# Computed electron affinity, ionisation energy and band gap of films with (001) faces that contain oxygen

Listed are 14 films with (001) faces that contain oxygen with their electron affinity, ionisation energy and band gap, all calculated with HSE06@PBE as implemented in GPAW 26.7.0. Structures used here come from an earlier relaxation with r2SCAN.

| crystal | crystal structure | film | electron affinity (eV) | ionisation energy (eV) | band gap (eV) |
|---|---|---|---|---|---|
| GeO2(001) | rutile | 4.3 Å | 6.0 | 8.2 | 2.3 |
| SnO2(001) | Fd-3m | 9.0 Å | 4.9 | 7.5 | 2.7 |
| MgGeO3(001) | Pnma | 7.4 Å | 4.5 | 8.0 | 3.5 |
| Ta2O5(001) | C2/c | 5.4 Å | 4.2 | 8.6 | 4.5 |
| NaReO4(001) | I4_1/a | 11.5 Å | 4.1 | 9.2 | 5.2 |
| HfSnO4(001) | P2_1/m | 13.6 Å | 4.0 | 7.9 | 3.9 |
| CaMoO4(001) | I4_1/a | 8.5 Å | 3.3 | 8.6 | 5.2 |
| TaAlO4(001) | P2/c | 9.8 Å | 3.1 | 8.0 | 4.9 |
| YNbO4(001) | P2/c | 7.9 Å | 2.8 | 8.4 | 5.6 |
| BaTeO3(001) | P2_1/m | 13.5 Å | 2.2 | 6.1 | 3.9 |
| MgHf2O5(001) | Cmcm | 5.2 Å | 1.9 | 6.7 | 4.8 |
| NaBrO3(001) | P2_13 | 13.3 Å | 1.7 | 7.9 | 6.2 |
| BeO(001) | P4_2/mnm | 13.4 Å | 1.2 | 8.3 | 7.1 |
| Y2HfO5(001) | Cmcm | 16.1 Å | 1.1 | 5.6 | 4.5 |

- Where the electron affinity is larger, the band gap is mostly smaller.
- Compare NaReO4(001) with BaTeO3(001): the electron affinity is 4.1 eV against 2.2 eV, while the band gap is 5.2 eV against 3.9 eV, so the band gap of NaReO4(001) is larger despite its larger electron affinity.
- The electron affinities span 1.1 eV (Y2HfO5(001)) to 6.0 eV (GeO2(001)).